### C-axis Drude plasma energy, density and c-axis product of resistivity and mean free path of crystals of space group P4mm that contain germanium

I ran PBEsol calculations in the unnamed plane-wave code for 6 crystals of space group P4mm that contain germanium and collected their c-axis Drude plasma energy, density and c-axis product of resistivity and mean free path in the table below.

| crystal | c-axis Drude plasma energy (eV) | density (g/cm³) | c-axis product of resistivity and mean free path (×10⁻¹⁶ Ω m²) |
|---|---|---|---|
| Pt2SiGe | 4.43 | 13.554 | 21.69 |
| Ni2Ir2SiGe | 3.75 | 13.237 | 9.93 |
| TaV2MoGe2 | 3.18 | 9.936 | 13.55 |
| TiTaV2Ge2 | 3.00 | 8.919 | 19.29 |
| WMoSi2Ge2 | 2.87 | 9.460 | 37.55 |
| Ti2V2SiGe | 2.82 | 5.752 | 20.39 |

In general, a higher c-axis Drude plasma energy goes with a higher density in this set, with some exceptions. Not every crystal fits. Compared with WMoSi2Ge2, TiTaV2Ge2 has a higher c-axis Drude plasma energy (3.00 eV versus 2.87 eV) but a lower density (8.919 g/cm³ versus 9.460 g/cm³). These calculations do not show whether all of these crystals can be made. Some of them exist only on paper.